Computed minimum direct gaps for crystals that contain tellurium

These are calculated values, not measured ones: minimum direct gaps for 8 crystals that contain tellurium, computed with HSE06@PBE using GPAW 26.7.0. These runs start from structures that had already been relaxed with r2SCAN+D3(BJ). The mean atomic mass is not a calculated result. It follows directly from the chemical formula.

```
crystal    structure  minimum direct gap (eV)  mean atomic mass (u)
TeH3CCl3      P2_1/c                      4.1                    31
GaTeCl          Pnnm                      3.1                    78
Ga8Te3Se5       P3m1                      1.1                    83
Mo4TeSe7          Cm                      1.5                    89
AsPTe3          C2/m                      0.8                    98
Bi2TeSe2        R-3m                      1.2                   141
CdPbTe2          R3m                      1.0                   144
BiTe2           C2/m                      0.7                   155
```

The mean atomic mass and the minimum direct gap tend to move in opposite directions in this table. Compare Mo4TeSe7 with Ga8Te3Se5: at 89 u against 83 u, the mean atomic mass of Mo4TeSe7 is higher, while its minimum direct gap of 1.5 eV is larger than the 1.1 eV of Ga8Te3Se5. Of all entries, TeH3CCl3 has the largest minimum direct gap (4.1 eV), while the minimum direct gap of BiTe2 is smallest (0.7 eV).